**Crystals that contain gallium: band gap and effective electron mass**

Listed here are 15 crystals that contain gallium with their band gap and effective electron mass, calculated at the vdW-DF-cx level using SIESTA 5.4.2. I took the structures from an earlier relaxation with PBEsol. The mean atomic mass follows directly from the formula and does not depend on the calculations.

```
crystal	structure	mean atomic mass (u)	band gap (eV)	electron mass (mₑ)
AlGa2InO6	R3	37.7	2.607	0.24
ScAl4Ga2InO12	Pm	30.0	2.882	0.36
GaAlSb2	I-42d	85.1	0.784	0.05
Al2GaInSe6	Cm	71.2	0.515	0.15
Ga2CoO4	spinel	37.5	0.617	1.92
MnGa2O4	spinel	36.9	0.993	0.27
Y4AlGaIn4N10	P2/m	52.6	1.354	0.17
Sr2GaSbO6	P4/mcc	46.3	1.069	0.29
Al2Ga2SbAs3	Pm	67.5	0.698	0.08
Sr2GaSbO6	P4/mbm	46.3	0.728	0.27
Ga2O3	R-3c	37.5	2.681	0.22
Al4GaIn7N12	P3m1	47.9	0.597	0.09
YSc2GaN4	C2/m	38.1	0.422	0.23
AlGaIn2O6	R3	42.2	2.129	0.23
Sc4GaInN6	Cm	37.4	0.965	0.41
```

Where one crystal has a higher mean atomic mass than another, its effective electron mass is in most cases smaller. Sr2GaSbO6 (P4/mcc) does not fit this tendency: its mean atomic mass is higher than that of Ga2O3 (46.3 u against 37.5 u), yet its effective electron mass is larger (0.29 mₑ against 0.22 mₑ). With a mean atomic mass of 37.5 u, Ga2CoO4 is close to YSc2GaN4 at 38.1 u. Their effective electron masses, 1.92 mₑ and 0.23 mₑ, are clearly different.